Calculated ionisation energy, band gap and electron affinity of films that contain phosphorus

Here we collect the ionisation energy, band gap and electron affinity of 9 films that contain phosphorus. The values come from calculations with r2SCAN, run in GPAW 26.7.0. All structures were first relaxed with PBEsol. The calculations here used those structures.

<table>
<tr><th>crystal</th><th>crystal structure</th><th>film</th><th>ionisation energy (eV)</th><th>band gap (eV)</th><th>electron affinity (eV)</th></tr>
<tr><td>AlGaPN(11-20)</td><td>P3m1</td><td>7.0 Å</td><td>5.6</td><td>1.483</td><td>4.079</td></tr>
<tr><td>Al2GaP3(010)</td><td>Imm2</td><td>5.8 Å</td><td>5.8</td><td>0.794</td><td>4.973</td></tr>
<tr><td>Al2GaAsP2(11-20)</td><td>P3m1</td><td>3.9 Å</td><td>6.0</td><td>2.324</td><td>3.684</td></tr>
<tr><td>Al2GaAs2P(11-20)</td><td>P3m1</td><td>5.9 Å</td><td>5.6</td><td>0.583</td><td>5.021</td></tr>
<tr><td>GaP(110)</td><td>zinc blende</td><td>7.7 Å</td><td>5.6</td><td>1.494</td><td>4.149</td></tr>
<tr><td>GaInP2(11-20)</td><td>R3m</td><td>4.0 Å</td><td>5.7</td><td>2.127</td><td>3.619</td></tr>
<tr><td>AlGa2AsP2(010)</td><td>Imm2</td><td>7.8 Å</td><td>5.6</td><td>1.413</td><td>4.186</td></tr>
<tr><td>BP(10-10)</td><td>wurtzite</td><td>8.3 Å</td><td>5.3</td><td>0.862</td><td>4.416</td></tr>
<tr><td>Ga4InAs2P3(010)</td><td>Cm</td><td>4.0 Å</td><td>5.6</td><td>2.006</td><td>3.621</td></tr>
</table>

Of all crystals here, Al2GaAsP2(11-20) has the largest band gap, with 2.324 eV. At the other end is Al2GaAs2P(11-20), with 0.583 eV. There is an inverse trend between the electron affinity and the band gap. Crystals with a larger electron affinity mostly show a smaller band gap. An exception is Al2GaAsP2(11-20). Its electron affinity of 3.684 eV is larger than the 3.619 eV of GaInP2(11-20). Its band gap of 2.324 eV is larger than the 2.127 eV of GaInP2(11-20).